For 11 point defects in crystals that contain lithium, the density of states near the Fermi level, change in volume per atom and substitution energy were calculated with PBEsol, using GPAW. The values are collected below.

| crystal | crystal structure | defect | DOS within 0.4 eV of the Fermi level (states/eV per atom) | change in volume (%) | substitution energy (eV) |
|---|---|---|---|---|---|
| Li3Zn | Fm-3m | Sn-doped, cell of 32 atoms | 0.4 | 1.2 | −1.4 |
| LiTlNi2 | P6_3/mmc | Cd-doped, cell of 24 atoms | 0.7 | 2.3 | 0.4 |
| Li | hcp | Mg-doped, cell of 48 atoms | 0.5 | −0.1 | −0.1 |
| LiGa2Ir | Heusler | Si-doped, cell of 32 atoms | 0.4 | −0.4 | −0.1 |
| LiBeCuIr | F-43m | Ag-doped, cell of 32 atoms | 0.3 | 1.5 | 0.3 |
| Li3LaMn2 | P6/mmm | Lu-doped, cell of 36 atoms | 0.8 | −1.5 | 0.3 |
| Li2CdPd | Heusler | Ga-doped, cell of 32 atoms | 0.3 | 1.1 | 0.4 |
| LiGaAg2 | Heusler | Sn-doped, cell of 32 atoms | 0.3 | 1.9 | 0.1 |
| Li3Ga2 | R-3m | Sn-doped, cell of 35 atoms | 0.2 | 1.8 | −0.1 |
| LiGaTe2 | R3m | Ti-doped, cell of 28 atoms | 0.2 | 0.3 | −0.1 |
| LiGa2Pt | Heusler | Zn-doped, cell of 32 atoms | 0.2 | 0.0 | 0.1 |

No crystal here has a change in volume per atom above that of Cd-doped LiTlNi2, which is 2.3 %, and none has one below that of Lu-doped Li3LaMn2, which is −1.5 %. Knowing the density of states near the Fermi level of a crystal in this set says little about its change in volume per atom. The defects are neutral, and their energies are for atoms exchanged with the pure elements.